Band gap, ionisation energy and electron affinity in films with (11-20) faces

Calculations with r2SCAN+D3(BJ), performed in VASP 6.6.1, provide the band gap, ionisation energy and electron affinity of 6 films with (11-20) faces, which are shown in the table. The crystal structures were relaxed beforehand with a different method, r2SCAN.

```
crystal            crystal structure    film  band gap (eV)  ionisation energy (eV)  electron affinity (eV)
CsSbF6(11-20)                    R-3   7.6 Å            6.4                  10.022                    3.64
Li2HCl(11-20)                   R-3m  11.6 Å            4.3                   5.644                    1.39
Mg3HgSe2S2(11-20)               P3m1   6.2 Å            2.5                   6.124                    3.66
MgHgSe2(11-20)                   R3m   8.6 Å            1.8                   6.079                    4.33
MgGeN2(11-20)                    R3m   9.6 Å            1.1                   5.047                    3.95
InBSb2(11-20)                   P3m1   8.1 Å            0.4                   4.622                    4.25
```

The largest band gap in the table belongs to CsSbF6(11-20) (6.4 eV), while InBSb2(11-20) has the smallest (0.4 eV). In general, the ionisation energy is higher where the band gap is larger, with some exceptions. Not every pair follows this rule. With 4.3 eV against 2.5 eV, Li2HCl(11-20) has a larger band gap than Mg3HgSe2S2(11-20), but its ionisation energy is lower: 5.644 eV compared with 6.124 eV. Averaged over the 3 crystals that contain magnesium, the band gap is 1.8 eV. For the remaining crystals the mean is 3.7 eV.